The table below lists the elastic constant C33 and elastic constant C44 of 11 crystals that contain phosphorus. All values were calculated with PBE+D3(BJ) in VASP 6.6.1.

| crystal | C33 (GPa) | C44 (GPa) |
|---|---|---|
| BP (R-3m) | 418 | 145.81 |
| GaBP2 (R3m) | 284 | 73.88 |
| InP (wurtzite) | 128 | 25.47 |
| Al3As2P (I-4m2) | 116 | 55.64 |
| As3P (R-3m) | 60 | 59.32 |
| CuAsPCl (P3m1) | 58 | 13.59 |
| BiPTe2Se (R3m) | 52 | 37.00 |
| BiPTe2S (R3m) | 49 | 32.06 |
| Zn2PBr (P3m1) | 47 | 6.14 |
| AlBPN (P-6m2) | 38 | 10.17 |
| PI3 (R-3) | 12 | 6.77 |

The elastic constant C44 is highest for BP (145.81 GPa). It is lowest for Zn2PBr (6.14 GPa). The elastic constant C44 broadly follows the elastic constant C33. Compare InP with As3P. The elastic constant C33 is 128 GPa for InP and 60 GPa for As3P. The elastic constant C44, however, is 25.47 GPa for InP and 59.32 GPa for As3P, so it is lower for InP. The comparison of CuAsPCl and BiPTe2S likewise runs against the tendency. CuAsPCl has an elastic constant C33 of 58 GPa, which is higher than the 49 GPa of BiPTe2S. Its elastic constant C44 of 13.59 GPa is nevertheless lower than the 32.06 GPa of BiPTe2S. For the 3 crystals that contain boron, the mean elastic constant C44 is 76.62 GPa. It is 29.50 GPa for all other crystals.